The table below lists maximum gap near the Fermi level and distance to the site's neighbours for 15 point defects in crystals that contain tellurium. All values were calculated with PBEsol in VASP.

```
crystal      crystal structure                             defect  max. gap near the Fermi level (eV)  mean distance to neighbours (Å)
BiSbTe3                      –  Hg-doped, sheet, cell of 20 atoms                               0.777                           3.3496
ScBi2SbTe6                   –  Cd-doped, sheet, cell of 20 atoms                               1.003                           3.0657
GeSb2Te4                     –                    6.25% Br, sheet                               0.637                           3.0250
Sb2Te2Se                     –  Bi-doped, sheet, cell of 35 atoms                               0.748                           2.9897
Mg4TeSeS2                 Imma         Br-doped, cell of 32 atoms                               0.757                           2.9487
Zn5TeS4                  I-4m2                            12.5% I                               0.305                           2.9262
MgZnCdTe3               P6_3mc         Cl-doped, cell of 36 atoms                               0.842                           2.9145
Cd4Te3Se                  Amm2                           12.5% Ga                               0.245                           2.7244
MgCdHgTe3                 P3m1         Li-doped, cell of 24 atoms                               0.420                           2.6975
BeCd2Te3                  P3m1         Bi-doped, cell of 24 atoms                               0.963                           2.6583
ZnTe               zinc blende         Sb-doped, cell of 32 atoms                               1.154                           2.5636
MgZn2Cd2Te5               Imm2                             10% As                               0.943                           2.5071
MgHgTeSe                  Pmm2                              25% P                               0.366                           2.4871
LaCuTeO                 P4/nmm         As-doped, cell of 32 atoms                               0.997                           2.4180
Zn7HgTe8                    Pm                            7.14% B                               0.302                           2.3899
```

The distance to the site's neighbours of Hg-doped BiSbTe3 is the largest in the set (3.3496 Å). The distance to the site's neighbours of Zn7HgTe8 with 7.14% B is the smallest (2.3899 Å). The maximum gap near the Fermi level does not follow the distance to the site's neighbours in any clear way in this set. For crystals that contain antimony (4 of them), the average distance to the site's neighbours is 3.1075 Å. For the others it is 2.6578 Å.